# Summary of longitudinal speed of sound, minimum optical phonon frequency and elastic constant C44 for crystals of space group P6/mmm

Calculations with PET-OMat-S, carried out in UPET, provide the longitudinal speed of sound, minimum optical phonon frequency and elastic constant C44 of the 11 crystals of space group P6/mmm listed below.

```
crystal   longitudinal speed of sound (km/s)  min. optical phonon at Γ (cm⁻¹)  C44 (GPa)
LaFe3Si2                               5.358                            88.52      86.17
VB2                                   10.703                           457.44     210.87
ZnCo                                   4.951                            47.08      34.93
LuCu5                                  4.305                            36.84      40.67
YCo6Ge6                                5.734                           -82.69      65.85
YRu3Pb2                                4.111                           -94.81      54.07
NbB2                                   8.871                           406.41     214.56
LuCo5                                  4.564                            69.55      51.13
TiB2                                  11.342                           501.38     246.52
YbPt5                                  4.068                           -27.51      72.15
TaB2                                   6.781                           394.37     223.66
```

The data indicate that minimum optical phonon frequency and longitudinal speed of sound tend to increase together. A higher minimum optical phonon frequency is mostly accompanied by a higher longitudinal speed of sound. The tendency is not followed by LuCo5 and YCo6Ge6. Here LuCo5 has the higher minimum optical phonon frequency, 69.55 cm⁻¹ compared with -82.69 cm⁻¹, while its longitudinal speed of sound of 4.564 km/s is lower than the value of 5.734 km/s for YCo6Ge6. The highest minimum optical phonon frequency in the table belongs to TiB2 (501.38 cm⁻¹). The lowest belongs to YRu3Pb2 (-94.81 cm⁻¹). Substituting one element by its heavier group neighbours lowers the minimum optical phonon frequency step by step (VB2 457.44 cm⁻¹, NbB2 406.41 cm⁻¹, TaB2 394.37 cm⁻¹). Averaged over the 4 crystals that contain boron, the minimum optical phonon frequency is 439.90 cm⁻¹. For the others, the average is 5.28 cm⁻¹.

For clarity, imaginary phonon frequencies are listed in the table as negative numbers. Any such entry indicates that the structure is unstable in this form.